## Listing of surface energy, band gap and work function for films with (110) faces

We calculate surface energy, band gap and work function for 14 films with (110) faces with r2SCAN, using GPAW, and list them below.

| crystal | crystal structure | film | surface energy (J/m²) | band gap (eV) | work function (eV) |
|---|---|---|---|---|---|
| NiRu(110) | P4/mmm | 9.1 Å | 2.76 | 0.0 | 4.9 |
| AlGaNi2(110) | Heusler | 8.1 Å | 1.49 | 0.0 | 4.8 |
| Ta2W2Mo3(110) | C2/m | 8.7 Å | 3.41 | 0.0 | 4.5 |
| TaAlCu2(110) | P4/mmm | 8.1 Å | 1.94 | 0.0 | 4.4 |
| In2Ge(110) | antifluorite | 7.2 Å | 0.41 | 0.0 | 4.2 |
| LiPd2Ge(110) | Heusler | 10.6 Å | 0.89 | 0.0 | 4.2 |
| TaP(110) | I4_1md | 7.1 Å | 2.41 | 0.0 | 4.1 |
| Cs2WCl6(110) | Fm-3m | 3.6 Å | 0.15 | 0.0 | 4.0 |
| Mo6C5(110) | C2/m | 13.2 Å | 1.82 | 0.0 | 3.9 |
| Li2InNi(110) | F-43m | 10.8 Å | 0.94 | 0.0 | 3.8 |
| LiHg(110) | CsCl type | 11.5 Å | 0.57 | 0.0 | 3.7 |
| YPtSb(110) | half-Heusler | 11.5 Å | 1.24 | 0.0 | 3.6 |
| TiMoN(110) | I4_1md | 5.9 Å | 2.82 | 0.0 | 3.5 |
| HfNbC2(110) | P4/mmm | 4.5 Å | 1.80 | 0.0 | 3.1 |

Knowing the work function of a crystal here says little about its surface energy. Averaged over the 3 crystals that contain molybdenum, the surface energy is 2.68 J/m². The others average 1.33 J/m². Of all entries, Cs2WCl6(110) shows the lowest surface energy, 0.15 J/m², and Ta2W2Mo3(110) the highest surface energy, 3.41 J/m².